## Crystals that contain hafnium: formation energy and density of states near the Fermi level

The data cover 14 crystals that contain hafnium. Their formation energy and density of states near the Fermi level were computed in GPAW 26.7.0 at the PBEsol level. The mean atomic mass was taken from the formula, not from the calculations.

```json
[
  {"crystal": "HfAu", "structure": "CsCl type", "formation energy (eV/atom)": -0.47, "mean atomic mass (u)": 187.7, "DOS within 0.2 eV of the Fermi level (states/eV per atom)": 1.202},
  {"crystal": "Zr2Hf3", "structure": "R-3m", "formation energy (eV/atom)": 0.13, "mean atomic mass (u)": 143.6, "DOS within 0.2 eV of the Fermi level (states/eV per atom)": 1.715},
  {"crystal": "HfGeTe", "structure": "P4/nmm", "formation energy (eV/atom)": -0.75, "mean atomic mass (u)": 126.2, "DOS within 0.2 eV of the Fermi level (states/eV per atom)": 0.210},
  {"crystal": "HfAg3", "structure": "Cu3Au type", "formation energy (eV/atom)": 0.19, "mean atomic mass (u)": 125.5, "DOS within 0.2 eV of the Fermi level (states/eV per atom)": 1.175},
  {"crystal": "Zr3Hf", "structure": "P-6m2", "formation energy (eV/atom)": 0.00, "mean atomic mass (u)": 113.0, "DOS within 0.2 eV of the Fermi level (states/eV per atom)": 0.977},
  {"crystal": "Hf4AlGaC2", "structure": "P-6m2", "formation energy (eV/atom)": -0.77, "mean atomic mass (u)": 104.3, "DOS within 0.2 eV of the Fermi level (states/eV per atom)": 0.295},
  {"crystal": "HfTa3N4", "structure": "C2/m", "formation energy (eV/atom)": -1.20, "mean atomic mass (u)": 97.2, "DOS within 0.2 eV of the Fermi level (states/eV per atom)": 0.308},
  {"crystal": "ZrHfSiB", "structure": "P4/mmm", "formation energy (eV/atom)": -0.40, "mean atomic mass (u)": 77.2, "DOS within 0.2 eV of the Fermi level (states/eV per atom)": 0.390},
  {"crystal": "Hf2Nb3CN4", "structure": "Immm", "formation energy (eV/atom)": -1.34, "mean atomic mass (u)": 70.4, "DOS within 0.2 eV of the Fermi level (states/eV per atom)": 0.396},
  {"crystal": "ZrHf2TiN4", "structure": "Cm", "formation energy (eV/atom)": -1.89, "mean atomic mass (u)": 69.0, "DOS within 0.2 eV of the Fermi level (states/eV per atom)": 0.362},
  {"crystal": "Zr2HfC3", "structure": "I4/mmm", "formation energy (eV/atom)": -0.96, "mean atomic mass (u)": 66.2, "DOS within 0.2 eV of the Fermi level (states/eV per atom)": 0.144},
  {"crystal": "LuMg6Hf", "structure": "P-6m2", "formation energy (eV/atom)": 0.07, "mean atomic mass (u)": 62.4, "DOS within 0.2 eV of the Fermi level (states/eV per atom)": 0.625},
  {"crystal": "HfTiB2", "structure": "Pmn2_1", "formation energy (eV/atom)": -0.80, "mean atomic mass (u)": 62.0, "DOS within 0.2 eV of the Fermi level (states/eV per atom)": 0.506},
  {"crystal": "CaHfNi4Si4", "structure": "C2/m", "formation energy (eV/atom)": -0.74, "mean atomic mass (u)": 56.6, "DOS within 0.2 eV of the Fermi level (states/eV per atom)": 0.616}
]
```

- The formation energy ranges from −1.89 eV/atom for ZrHf2TiN4 to 0.19 eV/atom for HfAg3.
- A higher formation energy tends to go with a higher density of states near the Fermi level. The rule does not hold for every pair.
- Against the trend, the density of states near the Fermi level of HfGeTe is lower than that of Hf2Nb3CN4, at 0.210 states/eV per atom against 0.396 states/eV per atom. This holds although the formation energy of HfGeTe is higher, at −0.75 eV/atom against −1.34 eV/atom.
- For the 3 crystals that contain nitrogen, the formation energy averages −1.48 eV/atom. For all others it averages −0.41 eV/atom.